**Minimum optical phonon frequency and volume per atom of crystals that contain lithium**

For 18 crystals that contain lithium I computed the minimum optical phonon frequency and volume per atom with PBE in VASP, and the results are collected in the table below. The mean atomic mass is included for reference and follows from the formula, not from any calculation.

| crystal | min. optical phonon at Γ (cm⁻¹) | volume per atom (Å³) | mean atomic mass (u) |
|---|---|---|---|
| Li2CuO2 (Immm) | 230.6 | 10.08 | 21.88 |
| Li8HfO6 (R-3) | 189.7 | 8.99 | 22.00 |
| Li4HN (I4_1/a) | 181.2 | 9.64 | 7.13 |
| LiAlO2 (P3m1) | 172.1 | 10.27 | 16.48 |
| LiBC (P6_3/mmc) | 170.9 | 7.66 | 9.92 |
| LiNi3C (Pm-3m) | 136.1 | 10.61 | 39.01 |
| Li2AlIn (Heusler) | 135.6 | 17.49 | 38.92 |
| LiGaO2 (P3m1) | 128.6 | 11.22 | 27.17 |
| Li2LaGa (Heusler) | 88.1 | 20.47 | 55.63 |
| LiO (P-62m) | 86.3 | 8.36 | 11.47 |
| Li2TaNbO6 (Amm2) | 73.8 | 14.37 | 38.37 |
| Li2AlGaGe2 (R3m) | 69.4 | 18.19 | 42.64 |
| LiInO2 (Cmmm) | 59.1 | 13.72 | 38.44 |
| CsLiWO4 (I-4) | 39.3 | 21.56 | 55.38 |
| LiAgBrCl (P3m1) | 38.6 | 26.37 | 57.54 |
| K3LiCr2O8 (P-3m1) | 26.2 | 15.56 | 25.44 |
| Li4InAg3S4 (P-43m) | 20.2 | 19.73 | 49.54 |
| LiCdF3 (cubic perovskite) | -225.6 | 17.23 | 35.27 |

On the whole, a higher minimum optical phonon frequency goes along with a smaller volume per atom in this set. This does not hold for Li2LaGa and K3LiCr2O8: the minimum optical phonon frequency of Li2LaGa is higher (88.1 cm⁻¹ compared with 26.2 cm⁻¹), but its volume per atom is larger, 20.47 Å³ against 15.56 Å³. Looking at the minimum optical phonon frequency, the extremes are Li2CuO2 at 230.6 cm⁻¹ and LiCdF3 at -225.6 cm⁻¹. The volumes from PBE are generally a little larger than measured ones, and the densities correspondingly a little too low. As for the phonon table, the negative frequencies are imaginary ones written with a minus sign. Their presence means this form of the structure is not stable.